For 11 point defects in crystals that contain carbon, the distance to the site's neighbours and density of states near the Fermi level below were calculated with r2SCAN in VASP.

```
crystal    crystal structure                      defect  mean distance to neighbours (Å)  DOS within 0.4 eV of the Fermi level (states/eV per atom)
Ta3AlC2             P6_3/mmc                      25% Cd                           3.0826                                                       0.26
Ti10Ga6C               P-31m                      10% Ta                           2.6986                                                       0.78
Ge4SnC                  P3m1  In-doped, cell of 24 atoms                           2.5807                                                       0.15
Ta3CN2                   R32  Bi-doped, cell of 24 atoms                           2.4859                                                       0.27
Zr2Hf2CN3               P3m1  Bi-doped, cell of 32 atoms                           2.4535                                                       0.25
GePb3C2                 P3m1                     12.5% B                           2.3589                                                       0.18
Ti4CN3                  Cmmm                     16.7% F                           2.2953                                                       0.33
Hf2Ti3CN4               I4mm                      10% Zr                           2.2542                                                       0.36
Ti3CN2                 P-3m1  Hf-doped, cell of 24 atoms                           2.1662                                                       0.36
Si2GeC                    Cm                    8.33% Ga                           2.0962                                                       0.11
YCI                        –              12.5% N, sheet                           1.3522                                                       0.22
```

Sorting by distance to the site's neighbours does not sort the crystals by density of states near the Fermi level in any clear way. Of these, Ta3AlC2 with 25% Cd has the largest distance to the site's neighbours (3.0826 Å) and YCI with 12.5% N the smallest distance to the site's neighbours (1.3522 Å).